# Computed electron affinity, ionisation energy, band gap and mean nearest-neighbour distance for films that contain antimony

Using the unnamed code, the electron affinity, ionisation energy, band gap and mean nearest-neighbour distance were calculated at the HSE06 level for 7 films that contain antimony, and the values are summarised in the following table.

```
crystal            crystal structure    film  electron affinity (eV)  ionisation energy (eV)  band gap (eV)  mean nearest-neighbour distance (Å)
Mg2SbN3(110)                  Cmc2_1  10.2 Å                   3.790                     6.2           2.36                                 1.97
Al2Ga3SbP4(11-20)                R3m   5.9 Å                   4.767                     5.5           0.75                                 2.37
GaAlSb2(110)                   I-42d   4.3 Å                   3.604                     5.4           1.78                                 2.61
GaCdSbSe(11-20)                  R3m  19.4 Å                   3.942                     5.3           1.34                                 2.55
AgSbS(100)                      Pnma   6.2 Å                   4.195                     5.2           0.98                                 2.43
AuSbTe(110)                     C2/c   4.2 Å                   3.765                     4.9           1.10                                 2.70
Sr2MgSb2(100)                 Cmc2_1   4.7 Å                   2.974                     4.0           1.00                                 2.95
```

Sr2MgSb2(100) shows the largest mean nearest-neighbour distance (2.95 Å) and Mg2SbN3(110) the smallest (1.97 Å). A larger mean nearest-neighbour distance is, on the whole, accompanied by a lower ionisation energy. This tendency is not without exceptions. GaAlSb2(110) has a larger mean nearest-neighbour distance than AgSbS(100) (2.61 Å against 2.43 Å), yet its ionisation energy is higher (5.4 eV against 5.2 eV).